## Density of states near the Fermi level, longitudinal speed of sound and transverse speed of sound for a set of crystals that contain arsenic

For each of 6 crystals that contain arsenic the table gives density of states near the Fermi level, longitudinal speed of sound and transverse speed of sound from PBEsol calculations run in GPAW.

| crystal | structure | DOS within 0.2 eV of the Fermi level (states/eV per atom) | longitudinal speed of sound (km/s) | transverse speed of sound (km/s) |
|---|---|---|---|---|
| In2SbAs | P-4m2 | 0.4 | 3.74 | 1.984 |
| In2AsP | P-4m2 | 0.4 | 4.39 | 2.375 |
| NiAs | NiAs type | 0.6 | 5.30 | 2.553 |
| TaAs | WC type | 0.1 | 5.23 | 3.030 |
| ScAs | rock salt | 0.1 | 5.84 | 3.411 |
| NbAs2 | I4/mmm | 0.5 | 5.90 | 3.487 |

No consistent trend links density of states near the Fermi level and longitudinal speed of sound in these data.